The table covers 6 films with (111) faces. Their net spin moment per atom and work function were not measured but calculated, using LDA as implemented in CP2K. The crystal structures had been relaxed with PBEsol before these calculations.

| crystal | crystal structure | film | net moment per atom (μB) | work function (eV) |
|---|---|---|---|---|
| Fe3Ge(111) | Cu3Au type | 6.2 Å | 1.708 | 4.6 |
| FeNi3(111) | Cu3Au type | 4.0 Å | 1.198 | 5.1 |
| AlFe3(111) | Cu3Au type | 8.3 Å | 1.754 | 4.9 |
| MnNi3(111) | Cu3Au type | 8.1 Å | 1.331 | 4.9 |
| Co(111) | fcc | 12.0 Å | 1.668 | 4.9 |
| Fe3Ni(111) | Cu3Au type | 6.0 Å | 2.196 | 4.8 |

Of all entries, Fe3Ni(111) had the largest net spin moment per atom, at 2.196 μB, and FeNi3(111) the smallest, at 1.198 μB. Where the work function was larger, the net spin moment per atom was mostly smaller. AlFe3(111) and Fe3Ge(111) did not fit this. The work function of AlFe3(111) was larger (4.9 eV against 4.6 eV), but its net spin moment per atom, 1.754 μB, was larger than the 1.708 μB of Fe3Ge(111).